**Crystals of two elements: density of states near the Fermi level and Fermi velocity**

For 13 crystals of two elements, I give the density of states near the Fermi level and Fermi velocity below. These are calculated values, obtained with revPBE as implemented in SIESTA 5.4.2. I used structures that had already been relaxed with PBE. The mean atomic mass needs no calculation. It is fixed by the formula.

```
crystal             mean atomic mass (u)  DOS within 0.2 eV of the Fermi level (states/eV per atom)  mean Fermi velocity (×10⁵ m/s)
Co3W (Cu3Au type)                     90                                                      0.970                            2.05
AlNi3 (Cu3Au type)                    51                                                      1.029                            2.16
Co3Rh (Cmmm)                          70                                                      1.285                            2.74
ZrCu (CsCl type)                      77                                                      1.419                            2.89
Nb2C (CdI2 type)                      66                                                      0.455                            3.01
ZrNi (Cmcm)                           75                                                      0.700                            3.04
FePt3 (Cu3Au type)                   160                                                      0.975                            3.35
CoRh (WC type)                        81                                                      1.060                            3.67
NiSi2 (fluorite)                      38                                                      0.302                            6.93
WN (WC type)                          99                                                      0.527                            6.94
NbN (rock salt)                       53                                                      0.455                            8.65
LiZn (Fd-3m)                          36                                                      0.312                           10.09
HfN (rock salt)                       96                                                      0.302                           11.03
```

- I see a tendency for a higher density of states near the Fermi level to go with a lower Fermi velocity. It is not without exceptions.
- Compare ZrCu with Co3W: ZrCu has the higher density of states near the Fermi level (1.419 states/eV per atom versus 0.970 states/eV per atom), but a Fermi velocity (2.89 ×10⁵ m/s) that is higher than that of Co3W (2.05 ×10⁵ m/s).
- HfN has the highest Fermi velocity here (11.03 ×10⁵ m/s), while Co3W has the lowest (2.05 ×10⁵ m/s).